## Lattice parameter a and elastic constant C12 of crystals of the CsCl type from calculation

For 15 crystals of the CsCl type, the lattice parameter a and elastic constant C12 given below were calculated with MACE-MPA-0 using MACE.

| crystal | a (Å) | C12 (GPa) |
|---|---|---|
| FePt | 3.072 | 249.27 |
| CoSi | 2.751 | 246.39 |
| ZnRe | 3.046 | 223.75 |
| TaW | 3.245 | 206.76 |
| AlPt | 3.078 | 204.57 |
| FeRh | 3.016 | 182.45 |
| NbCu | 3.123 | 172.90 |
| CoGe | 2.879 | 166.73 |
| TiCo | 2.983 | 144.29 |
| HfCo | 3.148 | 110.49 |
| LiAu | 3.134 | 56.50 |
| InAg | 3.490 | 50.60 |
| LiAg | 3.181 | 36.44 |
| CaIn | 3.868 | 22.63 |
| SrHg | 4.033 | 17.32 |

The elastic constant C12 and the lattice parameter a tend to move in opposite directions: a higher elastic constant C12 usually means a smaller lattice parameter a. For TaW and TiCo, the elastic constant C12 is 206.76 GPa and 144.29 GPa, and the lattice parameter a is 3.245 Å and 2.983 Å. Here the crystal with the higher elastic constant C12 has the larger lattice parameter a, against the tendency. The highest elastic constant C12 belongs to FePt, at 249.27 GPa. The lowest belongs to SrHg, at 17.32 GPa.